For 6 point defects in crystals that contain zinc, maximum atomic spin moment and maximum shift of a host atom were calculated with PBE, using Quantum ESPRESSO 7.5. The results are tabulated below.

```
crystal   crystal structure                                      defect  max. spin moment of an atom (μB)  max. shift of a host atom (Å)
ZnCu2O4            I4_1/amd         Cu-on-Zn antisite, cell of 28 atoms                              0.41                            0.1
MgZn5O6                  Cm  Zn vacancy (site 4 of 5), cell of 23 atoms                              0.35                            0.2
MgZnO2                   Cm  Mg vacancy (site 2 of 3), cell of 35 atoms                              0.30                            0.2
MgZn3O4                  Pm  Zn vacancy (site 1 of 3), cell of 31 atoms                              0.27                            0.3
ZnGeO3                  R-3         Zn-on-Ge antisite, cell of 40 atoms                              0.19                            0.2
Li2VZnO4              P-6m2                 V vacancy, cell of 31 atoms                              0.04                            0.5
```

- At the top of the maximum atomic spin moment range is the Cu-on-Zn antisite in ZnCu2O4 with 0.41 μB. At the bottom is the V vacancy in Li2VZnO4 with 0.04 μB.
- In most pairs of crystals, the one with the larger maximum shift of a host atom has the smaller maximum atomic spin moment.
- The Zn vacancy in MgZn3O4 and the Zn-on-Ge antisite in ZnGeO3 go against this tendency. The Zn vacancy in MgZn3O4 has the larger maximum shift of a host atom (0.3 Å against 0.2 Å), yet its maximum atomic spin moment is larger: 0.27 μB against 0.19 μB.